# Band gap on the k-point mesh and lattice parameter a of crystals of space group I-42d that contain oxygen

The band gap on the k-point mesh and lattice parameter a of 10 crystals of space group I-42d that contain oxygen are tabulated below. I obtained them from calculations with PBE+U, carried out in VASP 6.6.1. Zero stands for any gap under 0.1 eV. The column with the mean atomic mass comes from the formula alone.

\begin{tabular}{lrrr}
\hline
crystal & mean atomic mass (u) & gap on the k-point mesh (eV) & a (Å) \\
\hline
Cs2Mn4O9 & 42 & 0.5 & 5.889 \\
Cs5FeCo2O6 & 67 & 1.9 & 8.519 \\
Cs5Fe3O6 & 66 & 2.2 & 8.653 \\
K5VFe2O6 & 32 & 1.2 & 8.660 \\
K5Mn3O6 & 33 & 0.0 & 8.685 \\
K5Mn2FeO6 & 33 & 1.0 & 8.691 \\
Rb5FeCo2O6 & 50 & 1.9 & 8.727 \\
Rb5VFe2O6 & 49 & 1.1 & 8.858 \\
Cs5Mn2FeO6 & 66 & 1.1 & 8.867 \\
Rb5Mn2FeO6 & 49 & 1.0 & 8.898 \\
\hline
\end{tabular}

Rb5Mn2FeO6 has the largest lattice parameter a in the table, at 8.898 Å, and Cs2Mn4O9 the smallest lattice parameter a, at 5.889 Å. Comparing lattice parameter a with band gap on the k-point mesh across these crystals gives no recognisable trend. In K5Mn2FeO6 8.691 Å, Rb5Mn2FeO6 8.898 Å, Cs5Mn2FeO6 8.867 Å, where a single element is replaced by the next one down its group each time, the lattice parameter a neither rises nor falls all the way.